## Substitution energy, change in volume per atom and maximum gap near the Fermi level for a set of magnesium-doped crystals

For 6 magnesium-doped crystals I computed the substitution energy, change in volume per atom and maximum gap near the Fermi level with r2SCAN in VASP 6.6.1, and the results are collected in the table below.

| crystal | crystal structure | defect | substitution energy (eV) | change in volume (%) | max. gap near the Fermi level (eV) |
|---|---|---|---|---|---|
| CaWO4 | I4_1/a | Mg-doped, cell of 24 atoms | 2.28 | -4.36 | 4.21 |
| TlCl | rock salt | Mg-doped, cell of 32 atoms | -0.46 | -2.46 | 2.67 |
| YAlN2 | R-3m | Mg-doped, cell of 28 atoms | 2.22 | -2.45 | 1.47 |
| PbS | rock salt | Mg-doped, cell of 32 atoms | -1.37 | -1.96 | 0.68 |
| InSb | zinc blende | Mg-doped, cell of 32 atoms | 0.00 | -0.69 | 0.20 |
| Si4Ge | Cm | Mg-doped, cell of 30 atoms | 2.28 | 1.84 | 0.52 |

Mg-doped Si4Ge has the largest change in volume per atom in the table at 1.84 %, while Mg-doped CaWO4 has the smallest at -4.36 %. Crystals with a larger change in volume per atom tend to have a smaller maximum gap near the Fermi level, though the trend is not strict. The trend breaks for Mg-doped Si4Ge relative to Mg-doped InSb, where a larger change in volume per atom (1.84 % rather than -0.69 %) comes with a maximum gap near the Fermi level that is larger, namely 0.52 eV rather than 0.20 eV.

For all of these, the defects are neutral and the energies are referenced to atoms exchanged with the pure elements.